For 14 films with (101) faces, the surface energy and mean nearest-neighbour distance shown below come from calculations with PET-OMat-S, run in UPET.

```
crystal        crystal structure    film  surface energy (J/m²)  mean nearest-neighbour distance (Å)
Co2B(101)                 I4/mcm   8.0 Å                  2.668                                2.053
YB2C2(101)                P4/mbm  10.2 Å                  1.823                                1.708
WSi2(101)                 I4/mmm  14.9 Å                  2.093                                2.586
YVO4(101)                 I4_1/a   4.6 Å                  0.557                                1.817
SrAlGaS4(101)             P4/nbm   9.2 Å                  0.603                                2.327
In2Ni(101)                I4/mcm  10.3 Å                  0.637                                2.644
Ni2B(101)                 I4/mcm   4.9 Å                  2.250                                2.034
CoPt(101)                 P4/mmm  13.1 Å                  1.702                                2.588
Sc3AlCu2(101)             P4/mmm   6.1 Å                  1.397                                2.704
AlIn(101)                 P4/mmm   7.7 Å                  0.296                                2.981
CoNiSi4(101)              P4/mmm   9.2 Å                  1.306                                2.302
V8Pt(101)                 I4/mmm  11.4 Å                  2.585                                2.498
Li4WO4(101)                 I4/m   8.8 Å                  0.423                                1.902
CoSn2(101)                I4/mcm  10.2 Å                  0.710                                2.641
```

As for surface energy and mean nearest-neighbour distance, the table gives no sign that one tracks the other. The 3 crystals that contain boron have a mean surface energy of 2.247 J/m², the others one of 1.119 J/m².